For 12 crystals that contain zinc, the table gives the minimum direct gaps that PBEsol calculations in Elk yield. The crystal structures come from an earlier relaxation with PBE. Unlike the other columns, the mean atomic mass comes from the formula alone, not from the calculations.

```
crystal	structure	mean atomic mass (u)	minimum direct gap (eV)
Zn3CdSe2S2	P3m1	66.3	0.601
MgZnO2	P-4m2	30.4	1.808
ZnSe	wurtzite	72.2	1.064
ZnSiN2	R3m	30.4	0.600
CdZnS2	P3m1	60.5	1.179
CdZnS2	R3m	60.5	1.132
ZnCd3Te4	P-43m	114.1	0.590
ZnCdTe2	R3m	108.2	0.519
Mg3ZnO4	Cmmm	25.3	3.142
ZnCd3Se4	P-43m	89.8	0.498
ZnS	P6_422	48.7	1.429
ZnO	P6_422	40.7	0.633
```

Of all entries, Mg3ZnO4 has the largest minimum direct gap, at 3.142 eV, and ZnCd3Se4 the smallest minimum direct gap, at 0.498 eV. The minimum direct gap and the mean atomic mass tend to move in opposite directions: a larger minimum direct gap usually comes with a lower mean atomic mass. CdZnS2 (P3m1) runs against this tendency: its minimum direct gap is larger than that of ZnSiN2 (1.179 eV against 0.600 eV), yet its mean atomic mass is higher (60.5 u against 30.4 u). The comparison of CdZnS2 (R3m) with ZnO shows the same kind of departure. With 1.132 eV against 0.633 eV, CdZnS2 (R3m) has the larger minimum direct gap, but its mean atomic mass of 60.5 u is higher than that of ZnO, which is 40.7 u. Although the minimum direct gap of Zn3CdSe2S2 (0.601 eV) almost equals that of ZnSiN2 (0.600 eV), their mean atomic masses differ clearly: 66.3 u against 30.4 u. The mean minimum direct gap is 1.861 eV among the 3 crystals that contain oxygen, compared with 0.846 eV among the others.